For 6 crystals of two elements we computed the volume per atom and basal-plane product of resistivity and mean free path at the PBE level in VASP. The results are given in the following table.

| crystal | structure | volume per atom (Å³) | basal-plane product of resistivity and mean free path (×10⁻¹⁶ Ω m²) |
|---|---|---|---|
| FeMo | P4/nmm | 13.728 | 7.726 |
| NiPt | P4/nmm | 13.380 | 5.644 |
| Sn2O | CdI2 type | 19.856 | 7.879 |
| Al3Ru | P-3m1 | 15.447 | 8.760 |
| Ti2Ag | I4/mmm | 17.318 | 16.810 |
| CuPd | P4/nmm | 13.681 | 7.568 |

For the volume per atom, the range runs from 13.380 Å³ for NiPt up to 19.856 Å³ for Sn2O. As a rule of thumb for this table, the larger the volume per atom, the larger the basal-plane product of resistivity and mean free path, although the trend is not strict. The trend does not hold for Sn2O and Al3Ru. The volume per atom is 19.856 Å³ for Sn2O and 15.447 Å³ for Al3Ru, while the basal-plane product of resistivity and mean free path is 7.879 ×10⁻¹⁶ Ω m² for Sn2O, which is smaller than the 8.760 ×10⁻¹⁶ Ω m² of Al3Ru.